Calculations with r2SCAN+rVV10 in the unnamed plane-wave code were carried out for 16 crystals of three elements. The table gives the resulting mean nearest-neighbour distance, density and band gap. The mean atomic mass listed in the table is not a calculated result. It follows directly from the chemical formula.

| crystal | mean nearest-neighbour distance (Å) | mean atomic mass (u) | density (g/cm³) | band gap (eV) |
|---|---|---|---|---|
| GaAuSb (P4/nmm) | 2.66 | 129.48 | 9.26 | 0.00 |
| W2MoO6 (P3m1) | 2.03 | 62.18 | 9.18 | 0.41 |
| TaPtTe4 (P2/m) | 2.73 | 147.74 | 8.87 | 0.00 |
| In3NiAg (P3m1) | 2.69 | 102.20 | 8.69 | 0.00 |
| TaCu3Te4 (P-43m) | 2.60 | 110.25 | 7.13 | 1.25 |
| MgWO4 (P2/c) | 1.87 | 45.36 | 6.96 | 3.80 |
| GeSnO4 (Cmmm) | 1.92 | 42.56 | 6.67 | 1.89 |
| Ga2AsN (Cm) | 2.08 | 57.09 | 5.90 | 0.84 |
| ScInN2 (P-6m2) | 2.15 | 46.95 | 5.58 | 0.62 |
| Sc4InN5 (C2/m) | 2.22 | 36.47 | 5.24 | 1.09 |
| MgZn3O4 (P-4m2) | 1.96 | 35.56 | 5.05 | 1.67 |
| CrCuBr4 (P2/m) | 2.54 | 72.53 | 4.97 | 0.00 |
| Nb3MoS8 (Imm2) | 2.45 | 52.60 | 4.52 | 0.00 |
| Ga2CoS4 (P-3m1) | 2.27 | 46.66 | 4.08 | 0.00 |
| GaAlP2 (P-4m2) | 2.36 | 39.66 | 3.25 | 1.83 |
| K2NiCl4 (P4/mmm) | 2.47 | 39.81 | 2.41 | 0.86 |

The 4 crystals that contain oxygen have a mean band gap of 1.94 eV, the remaining ones a mean of 0.54 eV. In most cases, a crystal with a larger band gap has a smaller mean nearest-neighbour distance. The tendency does not hold for TaCu3Te4 and W2MoO6. Although the band gap of TaCu3Te4 is larger (1.25 eV, compared with 0.41 eV), its mean nearest-neighbour distance of 2.60 Å is larger than the 2.03 Å of W2MoO6.